### Computed band gaps for crystals that contain tin

For 13 crystals that contain tin, we calculated the band gaps with PBEsol in Quantum ESPRESSO, and the results are collected in the table below. The crystal structures used here had previously been relaxed with LDA. Mean atomic masses were taken from the formulas and are not results of the calculations.

| crystal | structure | band gap (eV) | mean atomic mass (u) |
|---|---|---|---|
| InAuSn | Cm | 0.0 | 143.50 |
| AgAuSn2 | P-3m1 | 0.0 | 135.56 |
| Sn3Pb4Se7 | R-3m | 0.0 | 124.12 |
| MoSn2 | P6_222 | 0.2 | 111.12 |
| RhSn | P2_13 | 0.0 | 110.81 |
| Ba6ZrSnO2 | P4/mmm | 0.0 | 106.59 |
| SnC | zinc blende | 0.9 | 65.36 |
| SnC | wurtzite | 1.1 | 65.36 |
| Hf3SnO8 | P3m1 | 4.0 | 65.18 |
| HfSnO4 | Cmmm | 2.5 | 60.20 |
| Sn3N4 | P6_3/m | 0.3 | 58.88 |
| SnO2 | rutile | 1.1 | 50.24 |
| K2WSnF12 | Cmmm | 2.2 | 38.05 |

Crystals with a higher mean atomic mass tend to have a smaller band gap. For Hf3SnO8 and SnO2, the trend does not hold: the mean atomic mass is 65.18 u for Hf3SnO8 and 50.24 u for SnO2, whereas the band gap is 4.0 eV and 1.1 eV, respectively, so the band gap of Hf3SnO8 is larger.

The mean atomic mass hardly distinguishes SnC (zinc blende) (65.36 u) from Hf3SnO8 (65.18 u), but the band gap does, at 0.9 eV and 4.0 eV. For the 4 entries that contain oxygen, the mean band gap is 1.9 eV, against 0.5 eV for the others.